**Comparison of films with (100) faces by calculated work function and density of states near the Fermi level**

Calculations with r2SCAN+rVV10 in VASP 6.6.1 were carried out for 11 films with (100) faces. The resulting work function and density of states near the Fermi level are summarized in the table. The crystal structures had previously been relaxed with r2SCAN.

\begin{tabular}{lrrrr}
\hline
crystal & crystal structure & film & work function (eV) & DOS within 0.2 eV of the Fermi level (states/eV per atom) \\
\hline
NiAs2(100) & Pnnm & 9.5 Å & 4.900 & 0.289 \\
RuB2(100) & Pmmn & 5.7 Å & 5.119 & 0.336 \\
MgSc2Ga2(100) & P4/mbm & 7.2 Å & 3.741 & 0.877 \\
HfVSi(100) & P4/nmm & 9.1 Å & 4.234 & 0.789 \\
Cu3Sn(100) & Pmmn & 8.5 Å & 4.735 & 0.315 \\
TiAl(100) & P4/nmm & 7.0 Å & 3.542 & 0.830 \\
TiSi(100) & Cmmm & 9.0 Å & 3.955 & 0.738 \\
Ti2Mo3(100) & C2/m & 12.7 Å & 3.562 & 1.055 \\
NbWSi2Ge2(100) & C2/m & 16.3 Å & 4.356 & 0.421 \\
HfNiGe2(100) & Pmn2\_1 & 7.8 Å & 4.329 & 0.524 \\
Al2CoNi(100) & P2\_1 & 13.7 Å & 4.669 & 0.603 \\
\hline
\end{tabular}

The work function is largest for RuB2(100) (5.119 eV) and smallest for TiAl(100) (3.542 eV). In most cases, the density of states near the Fermi level is lower where the work function is larger. Counter to the trend, RuB2(100) shows a density of states near the Fermi level of 0.336 states/eV per atom, which is higher than the 0.289 states/eV per atom found for NiAs2(100), even though RuB2(100) has the larger work function (5.119 eV against 4.900 eV). Averaged over the 3 crystals that contain titanium, the work function is 3.686 eV. For the other crystals, the average is 4.510 eV.